Here you find 8 point defects in crystals that contain silver, each with its defect formation energy and maximum shift of a host atom. These numbers come from SevenNet-l3i5+D3(BJ) calculations run in SevenNet.

\begin{tabular}{lrrrr}
\hline
crystal & crystal structure & defect & defect formation energy (eV) & max. shift of a host atom (Å) \\
\hline
AgHF2 & R-3m & F vacancy, cell of 51 atoms & 3.48 & 0.451 \\
AlGaAg2S4 & I-4 & Ag-on-S antisite, cell of 32 atoms & 3.03 & 0.835 \\
KLiAgI3 & Pmm2 & Li vacancy, cell of 23 atoms & 2.24 & 0.252 \\
InAgSe2 & P-4m2 & Ag-on-In antisite, cell of 32 atoms & 2.22 & 0.074 \\
LaHf2AgO6 & Pmn2\_1 & O interstitial, cell of 41 atoms & 1.16 & 0.703 \\
Li2AgCl3 & Immm & Cl interstitial, cell of 31 atoms & 0.53 & 1.339 \\
Ag2O & Pn-3m & Ag vacancy, cell of 23 atoms & 0.41 & 0.435 \\
Ag5IO6 & R-3c & H interstitial, cell of 25 atoms & -0.19 & 0.448 \\
\hline
\end{tabular}

If you sort the crystals by defect formation energy, the maximum shift of a host atom does not rise or fall in any clear pattern. Looking at the maximum shift of a host atom column, the values range from 0.074 Å for the Ag-on-In antisite in InAgSe2 up to 1.339 Å for the Cl interstitial in Li2AgCl3.

Each defect is neutral, and its energy assumes that atoms are exchanged with the pure elements.